**Results for the band gap and lattice parameter a of crystals of the CsCl type**

Calculations with PW91 in SIESTA gave the band gap and lattice parameter a for 7 crystals of the CsCl type, which are tabulated below.

```
crystal  band gap (eV)  a (Å)
FeNi             0.000  2.859
NaF              5.793  2.851
NaBr             3.007  3.700
NaCl             4.085  3.481
AlRh             0.000  3.012
YRh              0.000  3.428
NaI              2.348  4.026
```

We found no systematic connection between the band gap and the lattice parameter a here. In the series NaF 5.793 eV, NaCl 4.085 eV, NaBr 3.007 eV, NaI 2.348 eV, where only one element changed down its group, the band gap dropped with each step.